## Films with (001) faces: work function, density of states near the Fermi level and surface energy

Each of the 9 films with (001) faces below appears with its work function, density of states near the Fermi level and surface energy. The values come from calculations with r2SCAN in VASP.

```
crystal       crystal structure    film  work function (eV)  DOS within 0.2 eV of the Fermi level (states/eV per atom)  surface energy (J/m²)
ThB12(001)                Fm-3m  11.3 Å                4.95                                                      0.274                    3.6
Rh2WO6(001)            P4_2/mnm   4.5 Å                4.85                                                      0.420                    2.1
Sn(001)                     fcc   9.5 Å                4.24                                                      0.465                    0.3
RuO2(001)                rutile   7.7 Å                4.41                                                      0.482                    2.1
Zn2C(001)              P4_2/mnm   4.9 Å                4.47                                                      0.510                    1.7
VC(001)               rock salt  16.5 Å                4.25                                                      0.560                    1.3
Al2CoNi(001)               P2_1   9.1 Å                4.45                                                      0.568                    2.7
PaC2(001)                I4/mmm   6.1 Å                4.01                                                      1.292                    1.7
Ti2AlCu(001)             P2_1/m   7.5 Å                4.12                                                      1.589                    2.6
```

The density of states near the Fermi level and the work function mostly move in opposite directions in this table. One exception involves Al2CoNi(001) and Sn(001). Although Al2CoNi(001) has the higher density of states near the Fermi level, with 0.568 states/eV per atom against 0.465 states/eV per atom, its work function of 4.45 eV is larger than that of Sn(001), 4.24 eV. Of all entries, ThB12(001) shows the largest work function (4.95 eV), while PaC2(001) shows the smallest (4.01 eV).